We look at 14 crystals that contain magnesium. Their density and mean nearest-neighbour distance were calculated with CHGNet 0.3.0. The code was the chgnet package. Mean atomic mass comes from the formula alone. No calculation is needed.

```
crystal             mean atomic mass (u)  density (g/cm³)  mean nearest-neighbour distance (Å)
NaLiMg2V2O8 (Amm2)                    22             3.07                               1.8396
CaMgO2 (R-3m)                         24             3.38                               2.2454
MgCr2O4 (spinel)                      27             4.18                               2.0103
MgZnO2 (P-4m2)                        30             4.09                               1.9979
MgZn3O4 (Cm)                          36             4.78                               1.9964
MgCdCo4O8 (F-43m)                     36             5.68                               1.9613
Mg2Co3HgO6 (P3m1)                     43             6.62                               2.1138
MgZnCd2O4 (R3m)                       47             5.35                               2.0516
Mg6Te2SeS3 (P31m)                     48             2.94                               2.5315
MgZnSe2 (P6_3mc)                      62             4.04                               2.5045
MgCdSeS (P3m1)                        62             3.87                               2.5441
Mg2CdHg3O6 (R3)                       72             7.42                               2.1075
MgPbTeSe (P3m1)                      110             5.32                               2.7474
MgAu (CsCl type)                     111            10.13                               2.8664
```

- As a rule, a higher mean atomic mass comes with a larger mean nearest-neighbour distance. The rule is not strict.
- Compare MgZn3O4 with CaMgO2. MgZn3O4 has the higher mean atomic mass: 36 u against 24 u. Its mean nearest-neighbour distance is smaller, though: 1.9964 Å against 2.2454 Å.
- The same happens with Mg2CdHg3O6 and Mg6Te2SeS3. Here Mg2CdHg3O6 has a higher mean atomic mass of 72 u, while Mg6Te2SeS3 has 48 u. Still, the mean nearest-neighbour distance of Mg2CdHg3O6 is smaller: 2.1075 Å, compared with 2.5315 Å for Mg6Te2SeS3.